Below are the lattice parameter c, volume per atom and lattice parameter b of 6 crystals of space group Pmmm that contain aluminium. Each value comes from an r2SCAN+rVV10 calculation carried out in VASP 6.6.1.

| crystal | c (Å) | volume per atom (Å³) | b (Å) |
|---|---|---|---|
| TiAlCoMo | 4.2683 | 13.742 | 4.07 |
| TiTaAl2 | 5.6230 | 16.194 | 4.08 |
| YAl3N4 | 6.0538 | 10.016 | 4.43 |
| YScAl2N4 | 6.2955 | 10.989 | 4.46 |
| Al4CoNi2Cu | 5.8381 | 11.809 | 5.70 |
| Al4CoNi2Ir | 5.7797 | 12.038 | 5.76 |

Crystals with a larger lattice parameter c tend to have a smaller volume per atom. TiTaAl2 and TiAlCoMo provide a counterexample. The lattice parameter c of TiTaAl2 is larger (5.6230 Å against 4.2683 Å), but the volume per atom of TiTaAl2 is larger (16.194 Å³ against 13.742 Å³). Among the crystals, 3 contain cobalt. Their lattice parameter c averages 5.2954 Å, while that of the others averages 5.9908 Å. The largest lattice parameter c belongs to YScAl2N4 (6.2955 Å) and the smallest to TiAlCoMo (4.2683 Å).